Calculated here with PET-OMAD-S in UPET 0.3.1: longitudinal speed of sound, minimum optical phonon frequency and mean nearest-neighbour distance of 16 crystals of three elements, one row per crystal.

```
crystal,longitudinal speed of sound (km/s),min. optical phonon at Γ (cm⁻¹),mean nearest-neighbour distance (Å)
BaLaSi4 (P2/m),4.5,-48,2.626
Hf3NbN4 (Cmmm),6.0,30,2.223
PbBrF (P4/nmm),2.9,42,2.749
PdPtSi (Amm2),4.6,44,2.436
AlIn2Sb3 (I-4m2),3.8,45,2.747
TaVSe5 (P-1),3.9,61,2.441
HfAlPd2 (Heusler),4.2,84,2.751
TiSnN2 (Ima2),5.2,85,1.995
ZnGeN2 (R-3m),6.9,103,2.077
TaNbP2 (Cm),6.0,125,2.513
ScWO4 (Cmmm),6.9,135,1.971
ScAgSn (half-Heusler),4.3,159,2.781
TiTaN2 (P-6),6.9,167,2.030
V3B2C (Amm2),8.8,172,1.872
TiRhSb (half-Heusler),5.0,205,2.627
LiMgSb (half-Heusler),4.4,217,2.855
```

Crystals with a higher longitudinal speed of sound tend to have a smaller mean nearest-neighbour distance, though not in every case. Compared with AlIn2Sb3, LiMgSb has a higher longitudinal speed of sound, 4.4 km/s against 3.8 km/s, and nevertheless a larger mean nearest-neighbour distance, 2.855 Å against 2.747 Å. V3B2C has the highest longitudinal speed of sound of the set, 8.8 km/s, while the lowest longitudinal speed of sound is that of PbBrF, 2.9 km/s.

Imaginary frequencies are written as negative numbers in the phonon table. Any one of them shows that the structure is unstable in this form.